## Table of formation energy and band gap on the k-point mesh for crystals that contain potassium

Below are calculated formation energy and band gap on the k-point mesh for 10 crystals that contain potassium. Method: PBE+U, program: VASP. A gap below 0.1 eV counts as zero.

| crystal | structure | formation energy (eV/atom) | gap on the k-point mesh (eV) |
|---|---|---|---|
| K2EuNb2O7 | I4/mmm | -2.957 | 0.0 |
| K3Fe2CoF9 | P4/mmm | -2.747 | 1.2 |
| K3DyV2O8 | P-3m1 | -2.736 | 3.4 |
| KBa2V2O7 | I4mm | -2.697 | 0.0 |
| K2NiCuF6 | P4mm | -2.515 | 0.0 |
| KCrW2O8 | C2/m | -2.220 | 3.3 |
| K2NiSn2O6 | C222_1 | -1.731 | 1.5 |
| KFe11O17 | R3m | -1.715 | 2.0 |
| K2Zn4Co2O7 | Pnnm | -1.597 | 0.8 |
| RbK7Co2O6 | C2/m | -1.368 | 0.7 |

Within this table, knowing the formation energy doesn't help much in guessing the band gap on the k-point mesh.